Calculated density, formation energy and volume per atom for crystals that contain phosphorus

Listed are 10 crystals that contain phosphorus with their density, formation energy and volume per atom, as calculated in VASP 6.6.1 with PBE. The mean atomic mass was derived from the formula alone.

| crystal | density (g/cm³) | mean atomic mass (u) | formation energy (eV/atom) | volume per atom (Å³) |
|---|---|---|---|---|
| K2NaAlP2 (Ibam) | 2.0 | 31.69 | -0.5659 | 25.76 |
| VMnP2 (P-3m1) | 5.4 | 41.96 | -0.6776 | 13.00 |
| Al3Ga2InP6 (P31m) | 3.3 | 43.42 | -0.4828 | 21.67 |
| Ga2Ni6P (P-62m) | 8.2 | 58.06 | -0.4098 | 11.82 |
| AlIn2AsP2 (Imm2) | 4.3 | 65.58 | -0.3420 | 25.35 |
| Ga4SbAs2P (Pmm2) | 4.9 | 72.68 | -0.2903 | 24.47 |
| Ga4In4As5P3 (P3m1) | 4.9 | 75.36 | -0.2556 | 25.52 |
| K2Sn2SbP (P3m1) | 3.8 | 78.06 | -0.3272 | 34.09 |
| Ta3Nb3P5C (R32) | 7.4 | 82.37 | -0.4337 | 18.47 |
| Hf2Si2PI (P4mm) | 7.9 | 95.17 | -0.6149 | 19.98 |

The volume per atom ranged from 11.82 Å³ for Ga2Ni6P to 34.09 Å³ for K2Sn2SbP. A tendency showed between density and volume per atom: as one rose, the other mostly fell. Ga4In4As5P3 and Al3Ga2InP6 did not fit the tendency. Ga4In4As5P3 had the higher density, 4.9 g/cm³ against 3.3 g/cm³, and still the larger volume per atom, 25.52 Å³ against 21.67 Å³. Density is the mean atomic mass divided by the volume per atom. For Ga4In4As5P3 the mean atomic mass was 75.36 u, against 43.42 u for Al3Ga2InP6, which made Ga4In4As5P3 denser despite its larger volume per atom.